Computed density and maximum zone-centre phonon frequency without LO shift for crystals that contain selenium

I've put the density and maximum zone-centre phonon frequency without LO shift of 9 crystals that contain selenium into the table below. The figures come from MACE-MPA-0 calculations run in MACE.

```
crystal      structure  density (g/cm³)  max. phonon at Γ, no LO shift (cm⁻¹)
Cd2Pb2Te3Se       Pmmm             7.38                                   130
Hg2SeS           P-4m2             7.31                                   202
Cd2Pb3SeS4         R3m             7.01                                   254
Zn2TeSe         Pmn2_1             5.26                                   192
Mg2CdSnSe4      P4/mmm             5.25                                   200
AlGaSe3            R-3             5.04                                   268
AlGaSe3           R-3c             4.89                                   265
Y2MnSe4         spinel             4.60                                   228
CaZrSeO2        P4/mmm             4.21                                   423
```

There is a general tendency for the density to be lower where the maximum zone-centre phonon frequency without LO shift is higher. Take Hg2SeS and Zn2TeSe, which do not fit: the maximum zone-centre phonon frequency without LO shift of Hg2SeS is higher (202 cm⁻¹, against 192 cm⁻¹ for Zn2TeSe), whilst its density is higher (7.31 g/cm³, against 5.26 g/cm³). With a maximum zone-centre phonon frequency without LO shift of 202 cm⁻¹, Hg2SeS is very close to Mg2CdSnSe4 at 200 cm⁻¹. Their density is another matter, at 7.31 g/cm³ and 5.25 g/cm³ respectively.